Band gap, volume per atom and formation energy of crystals that contain magnesium

The table gives calculated values for 8 crystals that contain magnesium. It shows the band gap, volume per atom and formation energy. We used r2SCAN in VASP 6.6.1 for all of them.

| crystal | structure | band gap (eV) | volume per atom (Å³) | formation energy (eV/atom) |
|---|---|---|---|---|
| MgAl3Si8 | R-3m | 0.000 | 17.78 | 0.2395 |
| MgCd5Te6 | C2/m | 0.000 | 28.24 | -0.4863 |
| Mg4SiSnO8 | F-43m | 3.956 | 10.35 | -2.7690 |
| YMgNO | P4/mmm | 1.551 | 12.67 | -2.3544 |
| MgAg2C2O6 | R-3 | 1.858 | 11.01 | -1.4754 |
| Mg3ZnSe2S2 | Cmm2 | 3.007 | 23.50 | -1.3810 |
| MgGeO3 | R32 | 3.807 | 9.60 | -2.3375 |
| MgZn4CdTe6 | Cm | 1.619 | 30.47 | -0.6276 |

In the table, the volume per atom ranges from 9.60 Å³ for MgGeO3 to 30.47 Å³ for MgZn4CdTe6. So MgZn4CdTe6 has the largest volume per atom and MgGeO3 the smallest volume per atom. There is a trend in the table. Crystals with a larger volume per atom tend to have a higher formation energy. The trend does not hold for MgZn4CdTe6 and MgAl3Si8. MgZn4CdTe6 has a volume per atom of 30.47 Å³ and MgAl3Si8 one of 17.78 Å³. Still, the formation energy of MgZn4CdTe6 is lower: -0.6276 eV/atom against 0.2395 eV/atom. Of the crystals in the table, 4 contain oxygen. On average, their volume per atom is 10.91 Å³. For the remaining ones it is 25.00 Å³.